## Calculated bulk modulus, Poisson's ratio and Debye temperature of crystals that contain hydrogen

I calculated the bulk modulus, Poisson's ratio and Debye temperature of 6 crystals that contain hydrogen with PBEsol+D3 in SIESTA and list the results in the table below.

| crystal | structure | bulk modulus (GPa) | Poisson's ratio | elastic Debye temperature (K) |
|---|---|---|---|---|
| Ca4H3F5 | P-43m | 68.82 | 0.266 | 525.3 |
| Ca4H7F | P-43m | 50.39 | 0.223 | 580.5 |
| KNa3H4 | Pm-3m | 19.48 | 0.177 | 431.6 |
| KNaH2 | P4/mmm | 18.27 | 0.193 | 386.7 |
| Rb4HCl3 | P4/mmm | 15.53 | 0.278 | 175.5 |
| KH | rock salt | 14.32 | 0.197 | 313.4 |

Crystals with a higher bulk modulus tend to have a higher Debye temperature as well. Compare Ca4H3F5 and Ca4H7F. The bulk modulus of Ca4H3F5 is higher (68.82 GPa against 50.39 GPa), but its Debye temperature is lower (525.3 K against 580.5 K), contrary to the tendency.